Computed surface energy, mean nearest-neighbour distance, electron affinity and band gap of selected films that contain oxygen

We computed the surface energy, mean nearest-neighbour distance, electron affinity and band gap of 12 films that contain oxygen with PBEsol in Quantum ESPRESSO 7.5. The values are listed below.

```
crystal,crystal structure,film,surface energy (J/m²),mean nearest-neighbour distance (Å),electron affinity (eV),band gap (eV)
La3YO6(010),Cm,7.7 Å,1.1,2.25,1.30,2.882
MgO(001),rock salt,6.3 Å,1.0,2.10,1.75,3.526
Sc2O3(11-20),R3m,10.2 Å,0.8,1.99,1.50,3.803
ScZnInO4(11-20),R3m,3.4 Å,0.9,1.96,3.64,2.386
ScNbO4(001),P2/c,7.6 Å,1.4,1.91,3.75,2.781
ZnHgO2(11-20),P3m1,5.0 Å,0.4,1.91,4.59,1.541
AlInO3(11-20),R3c,7.7 Å,1.4,1.90,4.83,1.807
MoPbO4(001),I4_1/a,9.0 Å,0.3,1.90,4.47,2.438
GeSnO4(001),P2_1/c,9.8 Å,1.4,1.89,6.69,0.871
LiGaO2(100),Pna2_1,8.1 Å,1.4,1.81,3.73,2.021
TiGeO4(100),Imm2,3.7 Å,0.4,1.77,4.33,3.780
SiGeN2O(001),P2_1,19.3 Å,1.6,1.70,3.74,2.804
```

Of all entries, Sc2O3(11-20) shows the largest band gap, at 3.803 eV, while GeSnO4(001) shows the smallest band gap, at 0.871 eV. In most cases, a larger band gap goes together with a smaller electron affinity.

The trend does not hold for TiGeO4(100) and ScZnInO4(11-20). Although TiGeO4(100) has the larger band gap of the two (3.780 eV against 2.386 eV), its electron affinity is larger than that of ScZnInO4(11-20) (4.33 eV against 3.64 eV). Sc2O3(11-20) and TiGeO4(100) have nearly the same band gap (3.803 eV and 3.780 eV), but their electron affinity differs clearly: 1.50 eV for Sc2O3(11-20) and 4.33 eV for TiGeO4(100).